**A look at effective hole mass, band gap, effective electron mass and maximum atomic spin moment in crystals of four elements**

Here are 6 crystals of four elements, with their effective hole mass, band gap, effective electron mass and maximum atomic spin moment as calculated with PBE+U using SIESTA 5.4.2. These values rest on structures that had already been relaxed with a different method, PBEsol.

| crystal | hole mass (mₑ) | band gap (eV) | electron mass (mₑ) | max. spin moment of an atom (μB) |
|---|---|---|---|---|
| Mn2MoSiO7 (Cm) | 1.455 | 1.0 | 2.22 | 4.519 |
| TiMn2MoO7 (Cm) | 1.359 | 0.9 | 2.39 | 4.508 |
| GaFeAs2O6 (R3) | 1.522 | 1.7 | 1.78 | 4.163 |
| GaFeBi2O6 (R3) | 1.744 | 2.0 | 2.16 | 4.139 |
| MgCr2NiO8 (C2/m) | 1.606 | 1.9 | 2.06 | 1.671 |
| Cu2SeSO8 (Amm2) | 1.548 | 0.5 | 0.83 | 0.752 |

As a rule, maximum atomic spin moment and effective electron mass rise together in this table. The tendency has exceptions, among them Mn2MoSiO7 and TiMn2MoO7. Although the maximum atomic spin moment of Mn2MoSiO7 is larger, at 4.519 μB against 4.508 μB, its effective electron mass is smaller: 2.22 mₑ against 2.39 mₑ.